## The lattice parameter c, lattice parameter b and maximum atomic spin moment of crystals of space group P2_12_12

This table collects calculated lattice parameter c, lattice parameter b and maximum atomic spin moment for 9 crystals of space group P2_12_12. The calculations were carried out in VASP with PBE+U.

```
crystal     c (Å)  b (Å)  max. spin moment of an atom (μB)
K2NiAs2O7    5.83  8.509                               1.8
Rb2V2NiO7    5.95  8.788                               1.8
NiCu6O4      5.49  7.241                               1.8
Ba2NiSi2O7   5.42  8.395                               1.8
Sr2NiGe2O7   5.36  8.402                               1.8
K2NiP2O7     5.66  8.200                               1.8
Na2CrGeO5    5.25  6.818                               2.1
K2Ti2MnO7    5.76  8.760                               3.0
Rb2NiAs2O7   6.14  8.553                               1.8
```

Crystals whose lattice parameter c is larger mostly turn out to have a larger lattice parameter b as well. NiCu6O4 goes against this. Its lattice parameter c is larger than that of Sr2NiGe2O7 (5.49 Å against 5.36 Å), yet its lattice parameter b is smaller (7.241 Å against 8.402 Å).